For 9 crystals that contain silver, the minimum optical phonon frequency and density below were calculated with SG4 in VASP 6.6.1.

| crystal | structure | min. optical phonon at Γ (cm⁻¹) | density (g/cm³) |
|---|---|---|---|
| AlAgTe2 | P-4m2 | 35.53 | 5.4 |
| Sc2GaAg | P4/mmm | 14.89 | 5.8 |
| Zn2GaAgTe4 | I-42m | 37.78 | 5.9 |
| AlAgO2 | R-3m | 96.12 | 6.3 |
| GaAgHg2Te4 | I-42m | 22.41 | 7.0 |
| CoCuAgSn | Pmmm | 83.43 | 10.0 |
| CuAgPdSn | Pmmm | 67.94 | 10.4 |
| CuAgAuSn | Pmmm | 57.95 | 12.0 |
| AgPt3 | Cu3Au type | 127.37 | 18.9 |

Where the density is higher, the minimum optical phonon frequency tends to be higher as well. Compare CuAgAuSn and AlAgO2: CuAgAuSn has the higher density (12.0 g/cm³, 6.3 g/cm³), but the lower minimum optical phonon frequency (57.95 cm⁻¹, 96.12 cm⁻¹).

The minimum optical phonon frequency ranges from 14.89 cm⁻¹ for Sc2GaAg to 127.37 cm⁻¹ for AgPt3. Split the table: 3 crystals contain gallium, with a mean minimum optical phonon frequency of 25.03 cm⁻¹. The others average 78.06 cm⁻¹.